This table holds calculated minimum direct gaps of 12 crystals of three elements. Method: PBEsol, program: FLEUR. Before these calculations, each structure was relaxed with HSE06. Mean atomic mass is fixed by the formula, so it is not a result of these calculations.

```
crystal	structure	minimum direct gap (eV)	mean atomic mass (u)
LiInO2	R-3m	2.54	38.44
TiNiGe	half-Heusler	1.39	59.73
NbAuN2	R-3m	0.17	79.47
ZnSnP2	I-42d	0.77	61.51
SrBi2O6	P-31m	1.70	66.84
NbInO4	P2/c	3.42	45.29
AlAgO2	R-3m	2.82	41.71
LiInSe2	R-3m	1.06	69.93
KTaO3	Cmmm	2.83	53.61
ZrCdO3	R-3	3.26	50.33
Sc2CdO4	R3m	2.20	38.05
LaCuO2	R-3m	2.47	58.61
```

Where the minimum direct gap is larger, the mean atomic mass is usually lower. Compare KTaO3 and Sc2CdO4: the minimum direct gap is larger for KTaO3 (2.83 eV, against 2.20 eV), but the mean atomic mass is higher (53.61 u, against 38.05 u).

ZrCdO3 and LiInO2 likewise go against the tendency. The minimum direct gap of ZrCdO3 is larger (3.26 eV against 2.54 eV), and still its mean atomic mass is higher (50.33 u against 38.44 u). 8 crystals here contain oxygen. Their minimum direct gap averages 2.65 eV, against 0.85 eV for the others. The minimum direct gap is largest for NbInO4, at 3.42 eV, and smallest for NbAuN2, at 0.17 eV.